Below are 8 crystals that contain silicon. The mean nearest-neighbour distance and effective electron mass shown for them are optPBE-vdW results from VASP 6.6.1. One column is different. The mean atomic mass comes from the formula, not from the calculations.

```json
[
  {"crystal": "SiSbTe3 (R-3)", "mean nearest-neighbour distance (Å)": 2.633, "mean atomic mass (u)": 106.5, "electron mass (mₑ)": 0.1},
  {"crystal": "MgCuAgSiSe4 (I-4)", "mean nearest-neighbour distance (Å)": 2.429, "mean atomic mass (u)": 67.5, "electron mass (mₑ)": 0.1},
  {"crystal": "Al2Si2TeS (P2/m)", "mean nearest-neighbour distance (Å)": 2.413, "mean atomic mass (u)": 45.0, "electron mass (mₑ)": 0.4},
  {"crystal": "Si2Te3S (Cm)", "mean nearest-neighbour distance (Å)": 2.368, "mean atomic mass (u)": 78.5, "electron mass (mₑ)": 0.6},
  {"crystal": "SiTeS (Ima2)", "mean nearest-neighbour distance (Å)": 2.296, "mean atomic mass (u)": 62.6, "electron mass (mₑ)": 0.5},
  {"crystal": "Si2TeS3 (Cm)", "mean nearest-neighbour distance (Å)": 2.224, "mean atomic mass (u)": 46.7, "electron mass (mₑ)": 1.0},
  {"crystal": "BaSiO3 (cubic perovskite)", "mean nearest-neighbour distance (Å)": 2.074, "mean atomic mass (u)": 42.7, "electron mass (mₑ)": 0.2},
  {"crystal": "SiBPN4 (R3)", "mean nearest-neighbour distance (Å)": 1.502, "mean atomic mass (u)": 18.0, "electron mass (mₑ)": 1.6}
]
```

In the table, SiSbTe3 has the largest mean nearest-neighbour distance. That value is 2.633 Å. At the other end sits SiBPN4, with 1.502 Å. Put the mean nearest-neighbour distance next to the mean atomic mass. Where the mean nearest-neighbour distance is larger, the mean atomic mass is mostly higher as well. Compare Al2Si2TeS with SiTeS. The mean nearest-neighbour distance is 2.413 Å for Al2Si2TeS and 2.296 Å for SiTeS. The mean atomic mass is 45.0 u for Al2Si2TeS and 62.6 u for SiTeS. So here the trend breaks, since the mean atomic mass of Al2Si2TeS is lower.